Crystals of three elements: effective electron mass and band gap from calculation

Using RPBE as implemented in GPAW 26.7.0, we computed the effective electron mass and band gap of 7 crystals of three elements, and the table shows them side by side. All geometries had first been relaxed with PBEsol, a different method from the one used here.

```
crystal   structure  electron mass (mₑ)  band gap (eV)
ZnBe3O4        Amm2                 0.5           3.73
Ga3InO6          Cm                 0.2           2.02
Cs3Rb5O4        R3m                 0.4           0.73
Zn3Te2Se       P3m1                 0.1           0.85
Si2GeO6          C2                 0.5           4.96
LuGa3O6          Cm                 0.3           2.44
MgTa2O6        Cmmm                 1.0           2.63
```

The largest band gap in the table belongs to Si2GeO6, at 4.96 eV, and the smallest band gap to Cs3Rb5O4, at 0.73 eV. In most rows, band gap and effective electron mass move together: a larger band gap usually comes with a larger effective electron mass. The rule does not hold for every pair. Ga3InO6 has a larger band gap than Cs3Rb5O4 (2.02 eV against 0.73 eV), yet a smaller effective electron mass (0.2 mₑ against 0.4 mₑ).